The table below lists the ionisation energy, electron affinity and minimum direct gap of 11 films with (110) faces, all calculated with HSE03 in VASP 6.6.1. A prior relaxation with PBE fixes the crystal structures used here.

| crystal | crystal structure | film | ionisation energy (eV) | electron affinity (eV) | minimum direct gap (eV) |
|---|---|---|---|---|---|
| Sb4Te3Se3(110) | C2/m | 14.0 Å | 5.187 | 4.319 | 0.90 |
| YScN2(110) | P4/mmm | 7.1 Å | 3.594 | 2.646 | 0.95 |
| GaSb(110) | zinc blende | 13.2 Å | 4.764 | 3.903 | 1.04 |
| InSb(110) | zinc blende | 9.4 Å | 4.847 | 3.719 | 1.13 |
| Li3As(110) | Fm-3m | 6.5 Å | 4.454 | 3.300 | 1.15 |
| GePbSe2(110) | P4/mmm | 11.9 Å | 4.740 | 3.513 | 1.23 |
| ZnGeP2(110) | I-42d | 7.8 Å | 5.669 | 4.478 | 1.60 |
| AlN(110) | zinc blende | 6.2 Å | 6.452 | 3.039 | 3.63 |
| BN(110) | zinc blende | 9.0 Å | 7.428 | 3.981 | 3.90 |
| RbKIBr(110) | P4/mmm | 7.1 Å | 6.421 | 1.591 | 4.83 |
| CsRbClF(110) | P4mm | 6.3 Å | 6.613 | 1.078 | 5.54 |

Where the minimum direct gap is larger, the ionisation energy tends to be higher too. The trend does not hold for Li3As(110) and Sb4Te3Se3(110). The minimum direct gap of Li3As(110) (1.15 eV) exceeds that of Sb4Te3Se3(110) (0.90 eV), while the ionisation energy of Li3As(110) (4.454 eV) is lower than the 5.187 eV of Sb4Te3Se3(110). Split the table in two: 3 crystals contain antimony and average a minimum direct gap of 1.02 eV, and the remaining ones average 2.85 eV.